The following 14 crystals that contain aluminium were calculated with optB88-vdW. The program was VASP 6.6.1. The table shows their minimum direct gap and effective electron mass. Each structure had first been relaxed with a different method, r2SCAN.

| crystal | minimum direct gap (eV) | electron mass (mₑ) |
|---|---|---|
| AlIn3N4 (Pm) | 0.41 | 0.075 |
| Sc2AlGaSe6 (Cm) | 0.51 | 0.316 |
| AlAgSnTe4 (I-4) | 0.79 | 0.395 |
| Al2PN (Cm) | 0.80 | 0.290 |
| Sc2AlGaS6 (Cm) | 0.83 | 0.401 |
| Al3Sb2As (I-4m2) | 0.96 | 0.120 |
| Al2Ga2As3P (P-4m2) | 1.18 | 0.106 |
| Sc2AlN3 (Immm) | 1.64 | 0.330 |
| Al7GaP8 (Pm) | 1.91 | 0.343 |
| Sc2AlGaN4 (P3m1) | 2.81 | 0.300 |
| NbAl2SbO8 (Cm) | 3.26 | 0.620 |
| Al3B5N8 (Cm) | 3.48 | 0.419 |
| Al2SiGeO7 (Cm) | 3.90 | 0.466 |
| AlPO4 (I-4) | 5.73 | 0.565 |

On the whole, the minimum direct gap is larger where the effective electron mass is larger. This is a tendency, not a law. Sc2AlGaS6 is an exception. Its effective electron mass is larger than that of Sc2AlGaN4 (0.401 mₑ against 0.300 mₑ). Yet its minimum direct gap, 0.83 eV, is smaller than that of Sc2AlGaN4, 2.81 eV. At the top of the range lies NbAl2SbO8, with an effective electron mass of 0.620 mₑ. At the bottom lies AlIn3N4, with 0.075 mₑ. Of the crystals listed, 3 contain oxygen. Their mean effective electron mass is 0.550 mₑ. The mean for the remainder is 0.281 mₑ.